Calculated mean nearest-neighbour distance, ionisation energy and surface energy of films with (11-20) faces

Calculations with HSE06 in VASP supplied the mean nearest-neighbour distance, ionisation energy and surface energy shown below for 13 films with (11-20) faces.

```
crystal           crystal structure    film  mean nearest-neighbour distance (Å)  ionisation energy (eV)  surface energy (J/m²)
MgSnPbSe3(11-20)               P3m1   4.1 Å                                 2.67                   5.500                  0.124
ZnAlSbTe(11-20)                 R3m   6.5 Å                                 2.62                   5.513                  0.474
Ga4CdSb4S(11-20)                R3m   8.6 Å                                 2.56                   5.128                  0.477
Ge2TeSe(11-20)                  R3m   6.1 Å                                 2.54                   5.260                  0.326
SrZn2P2(11-20)                P-3m1   6.1 Å                                 2.52                   4.296                  0.746
AlCdAsSe(11-20)                 R3m   4.1 Å                                 2.43                   6.223                  0.402
MgS(11-20)                 wurtzite  18.1 Å                                 2.42                   7.193                  0.586
ZnHgS2(11-20)                   R3m   4.0 Å                                 2.32                   6.500                  0.199
Sc2SeC(11-20)                   R3m   5.6 Å                                 2.21                   4.099                  0.795
GaSiO3(11-20)                 P-31m   9.4 Å                                 1.76                   8.194                  1.185
AlBPN(11-20)                   P3m1   7.9 Å                                 1.70                   5.634                  1.391
GaBN2(11-20)                   P3m1   7.2 Å                                 1.60                   5.867                  0.584
AlBN2(11-20)                    R3m   7.1 Å                                 1.59                   5.574                  1.371
```

- On the whole, the surface energy is lower where the mean nearest-neighbour distance is larger.
- The tendency does not hold for Ga4CdSb4S(11-20) and ZnHgS2(11-20). With a mean nearest-neighbour distance of 2.56 Å, Ga4CdSb4S(11-20) exceeds ZnHgS2(11-20) (2.32 Å), while its surface energy of 0.477 J/m² is higher than the 0.199 J/m² of ZnHgS2(11-20).
- The surface energy is highest for AlBPN(11-20) and lowest for MgSnPbSe3(11-20), the two values being 1.391 J/m² and 0.124 J/m².